### Lattice parameter a and density across crystals of the CdI2 type

The table lists the lattice parameter a and density of 13 crystals of the CdI2 type, calculated with PET-OMAD-S in UPET. The formula alone fixes the mean atomic mass, so it is not a calculated result.

```
crystal  a (Å)  mean atomic mass (u)  density (g/cm³)
Ta2Nb    4.619                   152             14.3
Cu2Pt    2.666                   107             13.9
Hf2C     3.261                   123             12.6
Ru2Mo    4.311                    99             11.6
In2Au    3.517                   142             10.5
MnCo2    2.412                    58              9.6
Ag2O     3.086                    77              9.4
Mo2C     3.031                    68              9.2
RhTe2    3.932                   119              8.5
HfTe2    3.883                   145              8.3
ZrTe2    3.874                   115              6.7
LiIn2    3.282                    79              5.9
Ti2O     2.952                    37              5.2
```

In most pairs of crystals, the one with the higher mean atomic mass also has the larger lattice parameter a. Compare Hf2C with Ru2Mo: Hf2C has the higher mean atomic mass (123 u versus 99 u) but the smaller lattice parameter a (3.261 Å versus 4.311 Å). The mean lattice parameter a is 3.896 Å for the 3 crystals that contain tellurium and 3.314 Å for all others.